**Calculation of electron affinity, ionisation energy and mean nearest-neighbour distance for films with (001) faces**

For 14 films with (001) faces, the electron affinity, ionisation energy and mean nearest-neighbour distance were calculated with GPAW at the PBEsol level. The results are given in the table.

| crystal | crystal structure | film | electron affinity (eV) | ionisation energy (eV) | mean nearest-neighbour distance (Å) |
|---|---|---|---|---|---|
| CaTe(001) | rock salt | 9.4 Å | 2.98 | 4.653 | 3.105 |
| PbTe(001) | rock salt | 19.3 Å | 3.74 | 4.626 | 3.090 |
| PbS(001) | rock salt | 14.7 Å | 3.65 | 4.263 | 2.817 |
| Ge2PbSe3(001) | – | 9 Å, Ge at the surface | 4.70 | 5.298 | 2.798 |
| AgCl(001) | – | 8 Å, Ag at the surface | 4.43 | 5.372 | 2.698 |
| MgCdS2(001) | – | 10 Å, Cd at the surface | 4.56 | 4.886 | 2.616 |
| MgS(001) | rock salt | 15.5 Å | 2.71 | 5.482 | 2.559 |
| InS(001) | Pnnm | 5.9 Å | 4.77 | 5.505 | 2.430 |
| OsSe2(001) | Pa-3 | 11.9 Å | 4.71 | 4.846 | 2.408 |
| V4GaS8(001) | F-43m | 4.8 Å | 5.21 | 5.251 | 2.277 |
| Mg2ZnO3(001) | I4/mmm | 6.3 Å | 2.42 | 4.561 | 2.094 |
| SnF2(001) | P4_12_12 | 10.3 Å | 2.64 | 5.450 | 2.089 |
| ZrO2(001) | P2_1/c | 5.2 Å | 3.20 | 7.129 | 1.975 |
| TeO2(001) | P4_32_12 | 5.6 Å | 4.88 | 5.928 | 1.891 |

For the crystals listed, the ionisation energy does not follow the electron affinity in any evident way.